The table lists the volume per atom, density of states near the Fermi level and density of 12 crystals of three elements. All values come from calculations with r2SCAN in VASP 6.6.1.

| crystal | structure | volume per atom (Å³) | DOS within 0.2 eV of the Fermi level (states/eV per atom) | density (g/cm³) |
|---|---|---|---|---|
| TaNbN2 | Imm2 | 10.8 | 0.0 | 11.560 |
| Ru2SiGe | P4/mmm | 13.0 | 0.2 | 9.648 |
| HfWN2 | P3m1 | 13.1 | 0.2 | 12.345 |
| ZnCu6Bi | Pmm2 | 13.9 | 0.3 | 9.802 |
| Zr2HfN3 | P-3m1 | 11.9 | 0.3 | 9.384 |
| Ta3Nb2C5 | R-3m | 11.3 | 0.3 | 11.626 |
| TaWN2 | Pmm2 | 10.5 | 0.4 | 15.499 |
| GePb4C | P3m1 | 27.5 | 0.4 | 9.190 |
| NiCu2Sn | Amm2 | 13.5 | 0.4 | 9.378 |
| SrNi2As2 | I4/mmm | 18.1 | 0.6 | 6.507 |
| MnAlNi2 | Heusler | 12.0 | 0.7 | 6.912 |
| Ca4AlBi | P4mm | 33.2 | 0.7 | 3.307 |

Ca4AlBi shows the largest volume per atom in the table, at 33.2 Å³, while TaWN2 shows the smallest volume per atom, at 10.5 Å³. In most pairs of crystals, the one with the higher density has the smaller volume per atom.

Compared with MnAlNi2, ZnCu6Bi has a higher density (9.802 g/cm³ against 6.912 g/cm³) and still a volume per atom that is larger (13.9 Å³ against 12.0 Å³). Although ZnCu6Bi has the larger volume per atom, it is the denser of the two, because its atoms are heavier on average: 81.95 u against 49.83 u for MnAlNi2. Another exception appears with Zr2HfN3 and HfWN2. Although HfWN2 has the higher density, 12.345 g/cm³ compared with 9.384 g/cm³ for Zr2HfN3, its volume per atom of 13.1 Å³ is larger than that of Zr2HfN3, which is 11.9 Å³. The mean atomic mass explains why HfWN2 is denser than Zr2HfN3 despite its larger volume per atom. It is 97.59 u for HfWN2 and 67.16 u for Zr2HfN3. Averaged over the 3 crystals that contain tantalum, the volume per atom is 10.9 Å³. The remaining crystals average 17.4 Å³.